## Crystals that contain selenium: longitudinal speed of sound, Poisson's ratio and formation energy

For 9 crystals that contain selenium, the longitudinal speed of sound, Poisson's ratio and formation energy given here were calculated with PET-OMAD-S, using UPET.

| crystal | structure | longitudinal speed of sound (km/s) | Poisson's ratio | formation energy (eV/atom) |
|---|---|---|---|---|
| Hg4TeSe2S | P3m1 | 2.849 | 0.379 | −0.16 |
| ZnHgTeSe | R3m | 3.137 | 0.348 | −0.29 |
| Pb2SeS | P4/mmm | 3.183 | 0.296 | −0.53 |
| ZnHgSe2 | Pmn2_1 | 3.418 | 0.341 | −0.43 |
| Cd5TeSe4 | I-4m2 | 3.457 | 0.366 | −0.52 |
| Li2YSbTe2Se2 | P2/m | 3.514 | 0.232 | −0.98 |
| Mg4TeSe2S | Amm2 | 4.301 | 0.376 | −1.14 |
| ZnBeTeSe | R3m | 4.435 | 0.267 | −0.53 |
| Nb4Se3S | P-6m2 | 5.532 | 0.308 | −0.79 |

Crystals with a higher formation energy mostly have a lower longitudinal speed of sound. ZnBeTeSe goes against this trend. Its formation energy is higher than that of Li2YSbTe2Se2, −0.53 eV/atom against −0.98 eV/atom. Yet its longitudinal speed of sound is higher, 4.435 km/s against 3.514 km/s. The 3 crystals that contain mercury have a mean formation energy of −0.29 eV/atom, and the others one of −0.75 eV/atom.